# Crystals that contain platinum and their computed elastic constant C13, elastic constant C12 and Young's modulus

Here we have 15 crystals that contain platinum. Their elastic constant C13, elastic constant C12 and Young's modulus were computed with MACE-MPA-0, using MACE.

<table>
<tr><th>crystal</th><th>structure</th><th>C13 (GPa)</th><th>C12 (GPa)</th><th>Young's modulus (GPa)</th></tr>
<tr><td>NiCuPtMo9</td><td>P4mm</td><td>232.05</td><td>217</td><td>163</td></tr>
<tr><td>CoPt</td><td>WC type</td><td>142.39</td><td>191</td><td>248</td></tr>
<tr><td>Ta3Pt3SiGe2</td><td>P-6</td><td>207.22</td><td>184</td><td>159</td></tr>
<tr><td>Al3NiPtIr</td><td>P4mm</td><td>196.14</td><td>170</td><td>157</td></tr>
<tr><td>MnCoNi9Pt</td><td>P4mm</td><td>160.29</td><td>163</td><td>254</td></tr>
<tr><td>Nb2FePt3</td><td>R-3m</td><td>131.25</td><td>140</td><td>274</td></tr>
<tr><td>V6PdPt</td><td>P4/mmm</td><td>182.40</td><td>131</td><td>162</td></tr>
<tr><td>CoPdPt2Si8</td><td>R-3m</td><td>139.47</td><td>123</td><td>64</td></tr>
<tr><td>Fe5Co3Pt2</td><td>P4/mmm</td><td>179.85</td><td>116</td><td>220</td></tr>
<tr><td>Al2CoPt</td><td>P3m1</td><td>111.70</td><td>108</td><td>136</td></tr>
<tr><td>Fe2Ni3Pt</td><td>P4/mmm</td><td>165.62</td><td>81</td><td>208</td></tr>
<tr><td>Fe2Co3Pt2</td><td>I4/mmm</td><td>164.42</td><td>70</td><td>225</td></tr>
<tr><td>Sc5PtSb3</td><td>P6_3/mcm</td><td>41.04</td><td>61</td><td>101</td></tr>
<tr><td>LaFePtSi2</td><td>I-4m2</td><td>80.01</td><td>59</td><td>171</td></tr>
<tr><td>PdPt3Te8</td><td>R-3</td><td>54.91</td><td>53</td><td>67</td></tr>
</table>

For the elastic constant C12, the extremes are NiCuPtMo9 (217 GPa) and PdPt3Te8 (53 GPa). The elastic constant C13 and the elastic constant C12 move in the same direction for most of these crystals, with a higher elastic constant C13 generally meaning a higher elastic constant C12.

The tendency does not hold for V6PdPt and CoPt. The elastic constant C13 is 182.40 GPa for V6PdPt and 142.39 GPa for CoPt, while the elastic constant C12 is 131 GPa and 191 GPa respectively, so the elastic constant C12 of V6PdPt is lower. A further counterexample: Fe2Ni3Pt has a higher elastic constant C13 than Nb2FePt3, 165.62 GPa compared with 131.25 GPa, and still its elastic constant C12 (81 GPa) is lower than that of Nb2FePt3 (140 GPa). Averaged over the 5 crystals that contain iron, the elastic constant C12 is 93 GPa, compared with 140 GPa for the rest.